Calculated density of states near the Fermi level and net spin moment per atom for crystals of space group Pmmm

Calculated density of states near the Fermi level and net spin moment per atom for 12 crystals of space group Pmmm are tabulated here. Method: r2SCAN, program: VASP. Structures were relaxed beforehand with PBEsol. Mean atomic mass comes from the formula alone, not from the calculations.

```
crystal     mean atomic mass (u)  DOS within 0.2 eV of the Fermi level (states/eV per atom)  net moment per atom (μB)
MnFe2Ni3                   57.12                                                       0.58                     1.802
MnCoNiPd                   69.75                                                       0.54                     1.645
MnFe2Ni5                   57.51                                                       0.62                     1.640
FeCoNi2                    58.04                                                       0.63                     1.509
Fe2CoNi5                   58.01                                                       0.43                     1.395
Fe2Ni4PdPt                 81.00                                                       0.60                     1.273
Fe2Ni3Au3                 109.83                                                       0.87                     1.098
FePd2Pt                   115.94                                                       0.74                     1.049
AlFeNiRh                   61.11                                                       0.61                     0.996
CoCuPdPt                  105.99                                                       0.62                     0.693
CdFePb2O4                  80.83                                                       0.17                     0.454
TaCoAgRu                  112.21                                                       0.35                     0.232
```

Where the mean atomic mass is higher, the net spin moment per atom is smaller in most cases. MnCoNiPd and Fe2CoNi5 run against this: MnCoNiPd has the higher mean atomic mass (69.75 u against 58.01 u), yet its net spin moment per atom is larger, 1.645 μB against 1.395 μB. A similar mean atomic mass does not ensure a similar net spin moment per atom: Fe2Ni4PdPt and CdFePb2O4 have 81.00 u and 80.83 u, yet 1.273 μB and 0.454 μB.